### Crystals that contain gallium and their calculated formation energy, density, density of states near the Fermi level and volume per atom

The table lists the formation energy, density, density of states near the Fermi level and volume per atom of 12 crystals that contain gallium, calculated with LDA in VASP.

| crystal | structure | formation energy (eV/atom) | density (g/cm³) | DOS within 0.2 eV of the Fermi level (states/eV per atom) | volume per atom (Å³) |
|---|---|---|---|---|---|
| Ga2Ge2S5 | P-3m1 | −0.517 | 4.5 | 0.133 | 18.28 |
| Al2Ga3As2N3 | R3m | −0.450 | 5.1 | 0.185 | 14.70 |
| Ga2SbP | R3m | −0.185 | 5.1 | 0.040 | 23.59 |
| Ga5PbP4 | R3m | −0.244 | 5.3 | 0.098 | 21.23 |
| GaInSb2 | R3m | −0.083 | 5.8 | 0.026 | 30.74 |
| GaIn3P4 | I-43m | 0.139 | 5.9 | 0.373 | 18.93 |
| Ga2Ge2Se5 | P-3m1 | −0.348 | 6.0 | 0.216 | 20.90 |
| LiLaGa3 | I-4m2 | −0.593 | 6.3 | 0.305 | 18.76 |
| Zr3Ga3In2 | P-6m2 | −0.334 | 7.5 | 0.600 | 19.70 |
| Mn6GaPdN2 | Fm-3m | −0.424 | 8.8 | 1.103 | 10.06 |
| La2GaAg4Pb | R-3m | −0.309 | 9.5 | 0.301 | 21.52 |
| GaInPd4 | P-6m2 | −0.528 | 11.2 | 0.290 | 15.02 |

In most cases, the density is higher where the density of states near the Fermi level is higher. The tendency does not hold for Ga2Ge2S5 relative to GaInSb2: with 0.133 states/eV per atom against 0.026 states/eV per atom, Ga2Ge2S5 has the higher density of states near the Fermi level, but its density of 4.5 g/cm³ is lower than that of GaInSb2, 5.8 g/cm³. Another exception is found in GaIn3P4 relative to GaInPd4: the density of states near the Fermi level is higher for GaIn3P4 (0.373 states/eV per atom versus 0.290 states/eV per atom), whereas the density is lower for GaIn3P4 (5.9 g/cm³ versus 11.2 g/cm³). The density of GaInPd4, 11.2 g/cm³, is the highest density in the set. At the other end lies Ga2Ge2S5, with 4.5 g/cm³. Densities from LDA tend to be slightly too high, because the calculated volumes are usually slightly smaller than measured. These calculations do not settle whether all the crystals considered can be made, and several exist only on paper.